The table lists volume per atom, net spin moment per atom and formation energy for 13 crystals of space group C2, calculated with PBE in VASP.

```
crystal,volume per atom (Å³),net moment per atom (μB),formation energy (eV/atom)
Fe6BP,10.5,1.477,-0.28
Mn3Cr3As2,12.7,0.157,-0.01
Cr2TlAu3Pb10,27.5,0.000,0.14
CsCrP2Se7,31.8,0.273,-0.42
Fe2CoNi3,11.2,1.463,-0.03
YTiTa2O8,11.7,0.083,-2.98
Nb2CrP,15.1,0.000,-0.44
HfCoNiSi2,13.5,0.037,-0.75
MnFe2Ni3P2,11.2,0.849,-0.40
CoCu2SnTe4,28.4,0.000,-0.08
CoCu2SnS4,19.7,0.000,-0.32
Mg3V5Fe,15.9,0.081,0.46
CoCu2SnSe4,23.2,0.000,-0.24
```

Where the volume per atom is larger, the net spin moment per atom is usually smaller. CsCrP2Se7 and Nb2CrP do not follow this tendency. CsCrP2Se7 has the larger volume per atom (31.8 Å³ against 15.1 Å³), but its net spin moment per atom is larger (0.273 μB against 0.000 μB). Separating the 4 crystals that contain iron from the others gives mean net spin moments per atom of 0.968 μB and 0.061 μB, respectively.